Point defects in crystals that contain nitrogen: change in volume per atom and distance to the site's neighbours

We calculated the change in volume per atom and distance to the site's neighbours of 14 point defects in crystals that contain nitrogen with SevenNet-l3i5, using SevenNet 0.13.0, and the results are listed below.

```json
[
  {"crystal": "NbMoN2", "crystal structure": "P-3m1", "defect": "In-doped, cell of 32 atoms", "change in volume (%)": 1.553, "mean distance to neighbours (Å)": 2.4450},
  {"crystal": "Nb4N5", "crystal structure": "I4/m", "defect": "C-doped, cell of 36 atoms", "change in volume (%)": 0.252, "mean distance to neighbours (Å)": 2.1630},
  {"crystal": "ZrTiN2", "crystal structure": "P2/m", "defect": "25% Hf", "change in volume (%)": -0.425, "mean distance to neighbours (Å)": 2.2648},
  {"crystal": "Ge3Sn3N8", "crystal structure": "P-6", "defect": "6.25% Si", "change in volume (%)": 3.899, "mean distance to neighbours (Å)": 2.3810},
  {"crystal": "ZrHf4TiN6", "crystal structure": "Cm", "defect": "12.5% Nb", "change in volume (%)": -0.599, "mean distance to neighbours (Å)": 2.2822},
  {"crystal": "ZrHf2Ti2N5", "crystal structure": "Imm2", "defect": "20% C", "change in volume (%)": 1.480, "mean distance to neighbours (Å)": 2.1921},
  {"crystal": "ScN", "crystal structure": "rock salt", "defect": "C-doped, cell of 32 atoms", "change in volume (%)": 0.786, "mean distance to neighbours (Å)": 2.2803},
  {"crystal": "GaN", "crystal structure": "wurtzite", "defect": "5.56% Si", "change in volume (%)": -1.174, "mean distance to neighbours (Å)": 1.7894},
  {"crystal": "Ti4AlN3", "crystal structure": "P6_3/mmc", "defect": "16.7% S", "change in volume (%)": 5.477, "mean distance to neighbours (Å)": 2.4444},
  {"crystal": "GaIn2N3", "crystal structure": "P3m1", "defect": "8.33% Pb", "change in volume (%)": 0.867, "mean distance to neighbours (Å)": 2.2220},
  {"crystal": "AlIn3N4", "crystal structure": "P-43m", "defect": "Fe-doped, cell of 32 atoms", "change in volume (%)": 0.753, "mean distance to neighbours (Å)": 1.9801},
  {"crystal": "Si3Ge3N8", "crystal structure": "Pm", "defect": "6.25% C", "change in volume (%)": 1.472, "mean distance to neighbours (Å)": 1.8215},
  {"crystal": "In2AsN", "crystal structure": "Pmn2_1", "defect": "25% S, +2.4% biaxial strain in the (001) plane", "change in volume (%)": -0.670, "mean distance to neighbours (Å)": 2.6557},
  {"crystal": "HfMoN2", "crystal structure": "P-6m2", "defect": "Zr-doped, cell of 36 atoms", "change in volume (%)": 0.170, "mean distance to neighbours (Å)": 2.3077}
]
```

We do not see any clear link between distance to the site's neighbours and change in volume per atom for these crystals. In-doped NbMoN2 and Ti4AlN3 with 16.7% S have nearly the same distance to the site's neighbours (2.4450 Å and 2.4444 Å), but their change in volume per atom differs clearly: 1.553 % against 5.477 %.